Density of states near the Fermi level, lattice parameter a and density computed for crystals with the Heusler structure

The table lists density of states near the Fermi level, lattice parameter a and density for 9 crystals with the Heusler structure, calculated with revPBE in SIESTA.

```
crystal  DOS within 0.2 eV of the Fermi level (states/eV per atom)  a (Å)  density (g/cm³)
TiMn2Mo                                                        0.4   5.99              7.8
Ni2AuPb                                                        0.8   6.33             13.7
TiRe2Mo                                                        0.4   6.28             13.9
ScZn2Ru                                                        1.1   6.32              7.3
ScGa2Ru                                                        0.5   6.36              7.4
Ni2AuSn                                                        0.6   6.21             12.0
Hf2TiMo                                                        1.5   6.79             10.6
Ni2AuGe                                                        0.7   6.04             11.7
ScCd2Ru                                                        1.2   6.74              8.0
```

Density of states near the Fermi level and density do not follow each other in any evident way here. Of the crystals in the table, 3 contain ruthenium. Their mean density is 7.6 g/cm³, compared with 11.6 g/cm³ for the others.